# Calculated mean nearest-neighbour distance, minimum optical phonon frequency, transverse speed of sound and shear modulus, crystals of space group Pm

Calculated values of mean nearest-neighbour distance, minimum optical phonon frequency, transverse speed of sound and shear modulus for 14 crystals of space group Pm are given below. All runs used SevenNet-0 in SevenNet.

```
crystal      mean nearest-neighbour distance (Å)  min. optical phonon at Γ (cm⁻¹)  transverse speed of sound (km/s)  shear modulus (GPa)
Zn3AlAg3Sn                                2.7245                             35.7                               1.2                   11
CuPb3Te2Se2                               2.7809                             23.1                               1.4                   14
Cd4Te2SeS                                 2.6781                             25.7                               1.4                   10
Pt3IrSi3Ge                                2.4457                             14.7                               1.5                   27
Cd4Hg4SeS7                                2.5916                             17.3                               1.5                   13
Mg3Cu5O8                                  1.9668                             51.1                               2.0                   18
Ni6Pt2Si7Ge                               2.3322                             46.8                               2.2                   37
CoNi7Si4Ge4                               2.3272                             61.1                               2.3                   36
HfCo2PdSi4                                2.3766                             77.3                               2.4                   44
Zr2TaWSi4                                 2.5728                             85.4                               2.5                   52
Zr3NiSi4                                  2.4811                             88.8                               3.1                   53
ZrHfTi2Si4                                2.5414                            111.8                               3.2                   63
HfTiNb2O8                                 2.0160                             63.3                               3.3                   67
Al5B3N8                                   1.6961                            139.6                               5.7                  106
```

At the top of the range for transverse speed of sound stood Al5B3N8 with 5.7 km/s, and at the bottom stood Zn3AlAg3Sn with 1.2 km/s. In most cases, a crystal with a higher shear modulus also showed a higher transverse speed of sound. One case ran the other way: Zn3AlAg3Sn, with the higher shear modulus (11 GPa against 10 GPa for Cd4Te2SeS), had a transverse speed of sound of 1.2 km/s, lower than the 1.4 km/s of Cd4Te2SeS. The 3 crystals that contain selenium had a mean transverse speed of sound of 1.4 km/s. The others had a mean of 2.7 km/s.